# Overview of density and volume per atom in crystals that contain tin

GPAW calculations at the PBE+D3(BJ) level provide the density and volume per atom listed here for 11 crystals that contain tin. Mean atomic masses in the table follow from the formulas and are not results of the calculations.

```
crystal      structure  mean atomic mass (u)  density (g/cm³)  volume per atom (Å³)
PtSnSe2S2         P3m1                 89.31             6.84                21.695
Sn4Te2Se3S3       P3m1                 88.59             5.98                24.590
ZrSnSe4           P3m1                 87.64             5.78                25.162
VSnSe4           P-3m1                 80.92             6.01                22.344
SiSnSe4          P-3m1                 77.11             5.53                23.168
TiSn2Se4S2        P3m1                 73.92             5.35                22.932
MoSnSe2S2        P-6m2                 72.79             5.86                20.614
NbSn3SeS7         P3m1                 62.70             4.92                21.167
RbKSn2O3          R-3m                 58.57             4.36                22.322
MoSnS4            Pmmn                 57.15             4.77                19.891
Ge3SnSeS7         P3m1                 53.33             4.33                20.437
```

The table shows a tendency for a larger volume per atom to go along with a higher mean atomic mass. Compared with PtSnSe2S2, SiSnSe4 has the larger volume per atom (23.168 Å³ against 21.695 Å³), yet its mean atomic mass, at 77.11 u against 89.31 u, is lower.